### Table of longitudinal speed of sound, transverse speed of sound and mean nearest-neighbour distance for crystals of four elements

Below are calculated values of the longitudinal speed of sound, transverse speed of sound and mean nearest-neighbour distance for 10 crystals of four elements. The method is PBEsol, and the program is VASP 6.6.1.

```
crystal      structure  longitudinal speed of sound (km/s)  transverse speed of sound (km/s)  mean nearest-neighbour distance (Å)
NaGa2TlTe4        I422                               2.750                             1.570                                 2.84
Zn3HgSe2S2        P3m1                               4.175                             2.105                                 2.40
RbKCu2O4          Amm2                               4.067                             2.105                                 2.04
Al3GaSb2As2       Amm2                               4.931                             2.782                                 2.53
Ga3InCd2O8        R-3m                               5.911                             2.848                                 2.05
AlGa4As2P3         R3m                               5.752                             3.328                                 2.37
Zn2GeSnO6         C2/m                               6.030                             3.394                                 1.92
TiGe3N4O2           P1                               5.895                             3.443                                 1.80
Ba2NbFeO6       P4/mmm                               6.320                             3.707                                 2.14
AlBPN           Pmc2_1                               9.712                             5.331                                 1.77
```

Most crystals with a higher transverse speed of sound have a smaller mean nearest-neighbour distance. The rule is not strict. Compare AlGa4As2P3 with RbKCu2O4. The transverse speed of sound is higher for AlGa4As2P3 (3.328 km/s) than for RbKCu2O4 (2.105 km/s). Still, the mean nearest-neighbour distance of AlGa4As2P3 is larger, at 2.37 Å against 2.04 Å. The same holds for Ba2NbFeO6 and Zn2GeSnO6. The transverse speed of sound of Ba2NbFeO6 is 3.707 km/s, and that of Zn2GeSnO6 is 3.394 km/s. So Ba2NbFeO6 has the higher transverse speed of sound. But the mean nearest-neighbour distance of Ba2NbFeO6 is larger, with 2.14 Å against 1.92 Å. Of all crystals in the table, NaGa2TlTe4 has the largest mean nearest-neighbour distance, at 2.84 Å. The smallest mean nearest-neighbour distance belongs to AlBPN, at 1.77 Å.